Table of ionisation energy, electron affinity and minimum direct gap for films that contain tellurium

We calculated the ionisation energy, electron affinity and minimum direct gap of 6 films that contain tellurium with rev-vdW-DF2, using CP2K. The table collects the results. All structures were first relaxed with PBE. The calculations here then started from them.

| crystal | crystal structure | film | ionisation energy (eV) | electron affinity (eV) | minimum direct gap (eV) |
|---|---|---|---|---|---|
| Cd3TeS2(11-20) | P-3m1 | 4.0 Å | 5.774 | 3.793 | 2.10 |
| InAuTeSe(11-20) | R3m | 4.5 Å | 5.693 | 3.912 | 1.78 |
| Ge3TeSeS(010) | Cm | 4.0 Å | 5.193 | 4.277 | 1.16 |
| InTe(101) | I4/mcm | 11.0 Å | 4.748 | 4.314 | 0.77 |
| ReMoTe2S2(110) | Imm2 | 10.2 Å | 4.729 | 4.533 | 0.32 |
| Rb2NiTe2(010) | Immm | 8.2 Å | 3.553 | 3.009 | 0.67 |

The minimum direct gap ranges from 0.32 eV for ReMoTe2S2(110) up to 2.10 eV for Cd3TeS2(11-20). Crystals with a higher ionisation energy mostly have a larger minimum direct gap too. Compare ReMoTe2S2(110) and Rb2NiTe2(010). The ionisation energy of ReMoTe2S2(110) is higher, 4.729 eV against 3.553 eV, but its minimum direct gap is smaller: 0.32 eV against 0.67 eV.